For 9 crystals of space group Im-3m, we calculated the bulk modulus, mean nearest-neighbour distance and Poisson's ratio with PET-OMat-S as implemented in UPET.

| crystal | bulk modulus (GPa) | mean nearest-neighbour distance (Å) | Poisson's ratio |
|---|---|---|---|
| NaLi7 | 12 | 3.062 | 0.35 |
| Cs4CdPb3Br12 | 20 | 3.160 | 0.33 |
| Li4Mg3Bi | 28 | 2.984 | 0.25 |
| Li3MgAg4 | 46 | 2.798 | 0.37 |
| SeS3 | 76 | 2.653 | 0.38 |
| Sc4AlRu3 | 122 | 2.813 | 0.29 |
| Zr4Ni7Ge6 | 154 | 2.544 | 0.33 |
| Ti4FeCo3 | 158 | 2.575 | 0.32 |
| Ti4Fe3Co | 177 | 2.563 | 0.31 |

A larger mean nearest-neighbour distance generally goes with a lower bulk modulus, although not in every case. A departure from this pattern appears for Cs4CdPb3Br12 and NaLi7. The mean nearest-neighbour distance is larger for Cs4CdPb3Br12 (3.160 Å) than for NaLi7 (3.062 Å), yet the bulk modulus is higher for Cs4CdPb3Br12 (20 GPa) than for NaLi7 (12 GPa). Li3MgAg4 and Sc4AlRu3 have nearly the same mean nearest-neighbour distance, 2.798 Å and 2.813 Å, but their bulk modulus differs clearly, 46 GPa against 122 GPa.